We consider 12 films that contain rubidium. Their mean nearest-neighbour distance and minimum direct gap, given in the table, are results of PBEsol calculations carried out in Quantum ESPRESSO.

| crystal | crystal structure | film | mean nearest-neighbour distance (Å) | minimum direct gap (eV) |
|---|---|---|---|---|
| Rb2Se(111) | antifluorite | 4.6 Å | 3.445 | 1.971 |
| RbAuTe(001) | Pmma | 21.6 Å | 2.957 | 0.826 |
| RbAg2Br3(001) | – | 10 Å, Ag at the surface | 2.916 | 1.491 |
| RbNaF2(110) | P4/mmm | 7.9 Å | 2.448 | 4.531 |
| RbAuO(110) | I4/mmm | 14.0 Å | 2.278 | 1.489 |
| RbAuO2(100) | Cmcm | 4.7 Å | 2.167 | 1.840 |
| CsRb3CuIrC4(11-20) | P3m1 | 5.5 Å | 2.086 | 0.444 |
| Rb2PdC2(11-20) | P-3m1 | 8.0 Å | 2.077 | 1.035 |
| RbLiF2(001) | C2/c | 11.6 Å | 2.041 | 5.220 |
| CsRbNiF6(110) | F-43m | 6.1 Å | 2.034 | 1.837 |
| RbKCu2O4(010) | Amm2 | 9.4 Å | 2.023 | 0.886 |
| RbNaLi2O2(100) | Pmn2_1 | 5.2 Å | 1.971 | 1.445 |

- The minimum direct gap ranges from 0.444 eV for CsRb3CuIrC4(11-20) to 5.220 eV for RbLiF2(001).
- No clear tendency links the mean nearest-neighbour distance with the minimum direct gap in this set of crystals.
- With mean nearest-neighbour distances of 2.041 Å and 2.023 Å, RbLiF2(001) and RbKCu2O4(010) are almost alike in this respect, yet the minimum direct gap is 5.220 eV for the one and 0.886 eV for the other.